In this example, Elk and RPBE were used to calculate the band gaps for 8 crystals that contain oxygen, and the results are collected in the table below. One detail to keep in mind is that the crystal structures were relaxed with PBE before these calculations were made. The column with the mean atomic mass is worked out from the formula and is not an output of the calculations. With RPBE, calculated band gaps usually come out smaller than measured ones.

| crystal | structure | band gap (eV) | mean atomic mass (u) |
|---|---|---|---|
| CdCuO2 | P4/mmm | 0.0 | 52 |
| BaCa2PbO | P4/mmm | 0.0 | 88 |
| Cu2O | Pn-3m | 0.5 | 48 |
| GeO2 | rutile | 1.3 | 35 |
| PbTiO3 | cubic perovskite | 1.7 | 61 |
| BaTiO3 | cubic perovskite | 1.8 | 47 |
| MgO | wurtzite | 3.6 | 20 |
| SiO2 | rutile | 5.1 | 20 |

As a general pattern, the band gap tends to be smaller where the mean atomic mass is higher. Some crystals may not follow it. Not every pair follows it. Compare PbTiO3 and Cu2O: the mean atomic mass of PbTiO3 is 61 u, that of Cu2O is 48 u, but for the band gap we find 1.7 eV for PbTiO3 and 0.5 eV for Cu2O, so the band gap of PbTiO3 is larger.